The surface energy and mean nearest-neighbour distance given here for 13 films that contain indium were calculated, with SevenNet-0 as the method and SevenNet as the code.

```
crystal,crystal structure,film,surface energy (J/m²),mean nearest-neighbour distance (Å)
InBi(110),zinc blende,7.3 Å,0.27,2.9007
In6Sb2AsP3(010),Cm,19.5 Å,0.31,2.6304
GaInSbAs(11-20),R3m,6.6 Å,0.39,2.5620
InAs(110),zinc blende,13.1 Å,0.39,2.6659
In4CuAg(100),I422,10.2 Å,0.39,2.8015
GaIn2AsP2(11-20),P3m1,6.2 Å,0.49,2.4817
InAg3(111),Cu3Au type,12.2 Å,0.56,2.9791
In3As2P(110),C222_1,17.1 Å,0.59,2.6206
In2SiSnO7(010),Cm,13.3 Å,0.91,1.8521
La2ScInO6(010),P2_1/c,11.5 Å,1.00,2.1644
MnAlInCu(110),P4mm,4.2 Å,1.01,2.6289
GaInN2(010),Pmc2_1,5.8 Å,1.15,1.9651
YScIn2N4(010),Cm,6.6 Å,1.52,2.1835
```

As a rule, the surface energy tends to be lower where the mean nearest-neighbour distance is larger. Against the tendency, the surface energy of InAg3(111) is higher than that of In6Sb2AsP3(010) (0.56 J/m² against 0.31 J/m²), even though InAg3(111) has the larger mean nearest-neighbour distance (2.9791 Å against 2.6304 Å). Compare InAs(110) (mean nearest-neighbour distance 2.6659 Å, surface energy 0.39 J/m²) with MnAlInCu(110) (mean nearest-neighbour distance 2.6289 Å, surface energy 1.01 J/m²): close in the first, clearly apart in the second. The mean surface energy is 0.43 J/m² among the 5 crystals that contain arsenic and 0.85 J/m² among all others.